**Crystals of space group C222: formation energy and volume per atom**

Here you will find calculated values of the formation energy and volume per atom for 11 crystals of space group C222. The calculations were done with PBE in GPAW.

| crystal | formation energy (eV/atom) | volume per atom (Å³) |
|---|---|---|
| Zr2HfNbS8 | -1.2894 | 22.73 |
| Ti2NbMoSi8 | -0.5256 | 14.19 |
| Ti2SnO6 | -2.4249 | 21.34 |
| TiSi2O6 | -2.7826 | 16.15 |
| Hf3TaSi8 | -0.4971 | 15.83 |
| Ga3Ge2BiS8 | -0.2824 | 20.69 |
| Al3As2P | -0.5305 | 22.65 |
| Hf3VSi8 | -0.4603 | 15.44 |
| Hf3NbSi8 | -0.5182 | 15.85 |
| W2MoSi6 | -0.3331 | 13.62 |
| HfSi4Ge6Sn | 0.1626 | 24.39 |

Of all crystals in the table, HfSi4Ge6Sn has the largest volume per atom (24.39 Å³) and W2MoSi6 the smallest (13.62 Å³). Comparing the volume per atom with the formation energy across the table, no clear pattern appears.